### A table of lattice parameter a and density for crystals of space group P4/mmm that contain platinum

For 9 crystals of space group P4/mmm that contain platinum, the lattice parameter a and density were calculated with PBE+rVV10L in VASP 6.6.1, and the table gathers the results. One column stands apart: the mean atomic mass follows from the composition, not from the calculations.

| crystal | mean atomic mass (u) | a (Å) | density (g/cm³) |
|---|---|---|---|
| Ta3Pt5W2 | 189 | 2.785 | 19.6 |
| FePt | 125 | 2.716 | 15.0 |
| MnPt | 125 | 2.787 | 14.4 |
| Mn2FePt | 90 | 2.832 | 11.7 |
| NiPtMo6 | 104 | 3.921 | 11.5 |
| Co6NiPt | 76 | 3.590 | 11.0 |
| NiCu6Pt | 79 | 3.666 | 10.8 |
| Fe6NiPt | 74 | 3.992 | 10.0 |
| Al2NiPt | 77 | 2.982 | 9.6 |

Of all the crystals listed, Fe6NiPt has the largest lattice parameter a (3.992 Å) and FePt the smallest lattice parameter a (2.716 Å). In most rows, lattice parameter a and density pull in opposite directions: a larger lattice parameter a usually comes with a lower density.

One pair that goes against it is NiPtMo6 and Al2NiPt. Although NiPtMo6 has the larger lattice parameter a, 3.921 Å compared with 2.982 Å, its density of 11.5 g/cm³ is higher than the 9.6 g/cm³ of Al2NiPt. With lattice parameters a of 2.785 Å and 2.787 Å, Ta3Pt5W2 and MnPt are almost level in lattice parameter a, but not in density, where they reach 19.6 g/cm³ and 14.4 g/cm³. The 5 crystals that contain nickel have a mean lattice parameter a of 3.630 Å, against 2.780 Å for the rest.